Results for point defects in crystals that contain molybdenum: distance to the site's neighbours, density of states near the Fermi level and change in volume per atom

For 6 point defects in crystals that contain molybdenum, we calculated distance to the site's neighbours, density of states near the Fermi level and change in volume per atom with PBEsol as implemented in Quantum ESPRESSO, and the results are collected below.

```
crystal      crystal structure                      defect  mean distance to neighbours (Å)  DOS within 0.4 eV of the Fermi level (states/eV per atom)  change in volume (%)
ZrMoN2                     P-6                    16.7% Pb                             2.41                                                        0.4                  2.20
WMo                       Cmmm                    6.25% Nb                             2.74                                                        0.5                  0.39
Hf2Nb2Mo2C5                 Cm                     16.7% W                             2.16                                                        0.3                  0.00
NiRuMo6                   Pm-3  Al-doped, cell of 32 atoms                             2.75                                                        1.1                  0.61
AlPtMo6                   Pm-3  In-doped, cell of 32 atoms                             2.81                                                        0.7                  0.99
W4Mo3N7                  P-6m2                    16.7% Nb                             2.21                                                        0.5                  0.50
```

The distance to the site's neighbours runs from 2.16 Å for Hf2Nb2Mo2C5 with 16.7% W up to 2.81 Å for In-doped AlPtMo6. There is a clear tendency in the table for a larger distance to the site's neighbours to come with a higher density of states near the Fermi level. The tendency does not hold for ZrMoN2 with 16.7% Pb and W4Mo3N7 with 16.7% Nb. The distance to the site's neighbours is 2.41 Å for ZrMoN2 with 16.7% Pb and 2.21 Å for W4Mo3N7 with 16.7% Nb, while the density of states near the Fermi level is 0.4 states/eV per atom and 0.5 states/eV per atom respectively, so the density of states near the Fermi level of ZrMoN2 with 16.7% Pb is lower. For WMo with 6.25% Nb the distance to the site's neighbours is 2.74 Å, for Al-doped NiRuMo6 it is 2.75 Å, which is nearly the same. The density of states near the Fermi level, however, is 0.5 states/eV per atom for WMo with 6.25% Nb and 1.1 states/eV per atom for Al-doped NiRuMo6.